# Poisson's ratio and mean nearest-neighbour distance of crystals that contain phosphorus

The following table gives the Poisson's ratio and mean nearest-neighbour distance for 11 crystals that contain phosphorus. Every entry is the result of a MACE-MPA-0 calculation performed with MACE 0.3.16.

```
crystal              Poisson's ratio  mean nearest-neighbour distance (Å)
GaAu5P (P4/mmm)                 0.46                               2.7154
Mg3AsP (P-3m1)                  0.39                               2.6475
Ba3Zn3AsPTeO14 (P3)             0.32                               1.8980
Al8As7P (Cm)                    0.32                               2.4509
In3AsP2 (Cm)                    0.31                               2.5971
AlGaIn6P8 (Pm)                  0.31                               2.5077
Ga5SbAs2P2 (R3m)                0.28                               2.4414
Li2CeP2 (P4/nmm)                0.26                               2.5004
SrMgCuP2 (P3m1)                 0.25                               2.6290
La2PN (P4/mmm)                  0.25                               2.8470
Al4As3PO16 (I-4)                0.17                               1.6799
```

No crystal in the table exceeds GaAu5P in Poisson's ratio (0.46), and none falls below Al4As3PO16 (0.17). Between mean nearest-neighbour distance and Poisson's ratio the table shows no evident connection.